## Properties of point defects in crystals that contain sulfur: substitution energy and gap between filled and empty levels

For 8 point defects in crystals that contain sulfur, the substitution energy and gap between filled and empty levels were calculated with PBE+D3(BJ), using ABINIT, and are collected in the table.

| crystal | crystal structure | defect | substitution energy (eV) | gap between filled and empty levels (eV) |
|---|---|---|---|---|
| BiSbS2I2 | Pmc2_1 | Ge-doped, cell of 24 atoms | 1.1 | 0.00 |
| Sn4SeS7 | P3m1 | As-doped, cell of 36 atoms | 2.0 | 0.00 |
| Sb2Te2S | R3m | As-doped, cell of 35 atoms | 0.8 | 0.00 |
| Al2SeS | P-6m2 | P-doped, cell of 72 atoms | 1.8 | 0.10 |
| In4TeSe2S | P3m1 | Al-doped, cell of 32 atoms | -0.3 | 0.23 |
| In2SeS | R3m | Te-doped, cell of 28 atoms | 0.6 | 0.49 |
| Sb4Se3S3 | Pm | Te-doped, cell of 40 atoms | 0.4 | 0.85 |
| GaIn3S4 | P3m1 | Al-doped, cell of 32 atoms | -0.8 | 0.94 |

A mean gap between filled and empty levels of 0.55 eV is found for the 3 crystals that contain indium. For the others, the mean is 0.19 eV. In general, the substitution energy is lower where the gap between filled and empty levels is larger. An exception is seen for P-doped Al2SeS and As-doped Sb2Te2S: P-doped Al2SeS has the larger gap between filled and empty levels of the two (0.10 eV against 0.00 eV), yet its substitution energy is higher (1.8 eV against 0.8 eV).

Defect energies are given for neutral defects, with atoms exchanged with the pure elements.